The following table holds calculated electron affinity, ionisation energy and net spin moment per atom for 7 sheets that contain cobalt. The calculations used PBEsol and were run in VASP 6.6.1.

| crystal | electron affinity (eV) | ionisation energy (eV) | net moment per atom (μB) |
|---|---|---|---|
| CoNi2Cl6 | 6.0 | 6.24 | 0.78 |
| CoBr2 | 5.9 | 5.93 | 0.99 |
| Zn3CoBr8 | 5.8 | 6.05 | 0.25 |
| VCr2CoCl12 | 5.7 | 5.77 | 0.50 |
| CrCoS2Br2 | 5.5 | 5.62 | 0.49 |
| CrCoCl6 | 5.4 | 6.43 | 0.38 |
| AlCoP2S6 | 3.9 | 4.89 | 0.20 |

The electron affinity and the net spin moment per atom mostly rise together: crystals with a larger electron affinity usually show a larger net spin moment per atom. Zn3CoBr8 and CrCoS2Br2 depart from this pattern. The electron affinity is larger for Zn3CoBr8 (5.8 eV) than for CrCoS2Br2 (5.5 eV), yet the net spin moment per atom of Zn3CoBr8, at 0.25 μB, is smaller than the 0.49 μB found for CrCoS2Br2. No crystal here exceeds CoNi2Cl6 in electron affinity, and none falls below AlCoP2S6.